**Mean nearest-neighbour distance and density in a set of crystals of space group Pm-3m that contain tellurium**

The following table covers 12 crystals of space group Pm-3m that contain tellurium. Their mean nearest-neighbour distance and density are not measured values but results of PBEsol calculations that I carried out with SIESTA. The mean atomic mass follows directly from the formula and does not depend on the calculations.

| crystal | mean nearest-neighbour distance (Å) | mean atomic mass (u) | density (g/cm³) |
|---|---|---|---|
| Mg3TeC | 2.4319 | 42.5 | 3.89 |
| Mg3SiTe | 2.7149 | 45.7 | 3.01 |
| Mg4Te3Se | 2.9211 | 69.9 | 4.65 |
| Ag3SbTe4 | 2.9446 | 119.5 | 7.77 |
| Li3SbTe4 | 2.9569 | 81.6 | 5.24 |
| Li3TlTe3 | 2.9821 | 86.9 | 4.76 |
| Na3SbTe4 | 3.1005 | 87.6 | 4.88 |
| Na3TlTe3 | 3.1085 | 93.7 | 4.53 |
| Te | 3.1602 | 127.6 | 6.71 |
| Sn3PbTe4 | 3.1753 | 134.2 | 6.96 |
| SnPb3Te4 | 3.2145 | 156.3 | 7.82 |
| Ba4Te3Se | 3.4294 | 126.4 | 5.20 |

SnPb3Te4 has the highest density in the table, at 7.82 g/cm³, while Mg3SiTe has the lowest, at 3.01 g/cm³. A higher mean atomic mass usually goes together with a higher density in this table. The tendency does not hold for Na3TlTe3 and Li3SbTe4. The mean atomic mass is 93.7 u for Na3TlTe3 and 81.6 u for Li3SbTe4, so it is higher for Na3TlTe3, whereas the density of Na3TlTe3 (4.53 g/cm³) is lower than that of Li3SbTe4 (5.24 g/cm³). The volume per atom of Na3TlTe3 is 34.3 Å³, and that of Li3SbTe4 is 25.9 Å³. This difference explains why Na3TlTe3 is less dense than Li3SbTe4 although its atoms are heavier. The mean density is 3.85 g/cm³ for the 3 crystals that contain magnesium and 5.99 g/cm³ for the others.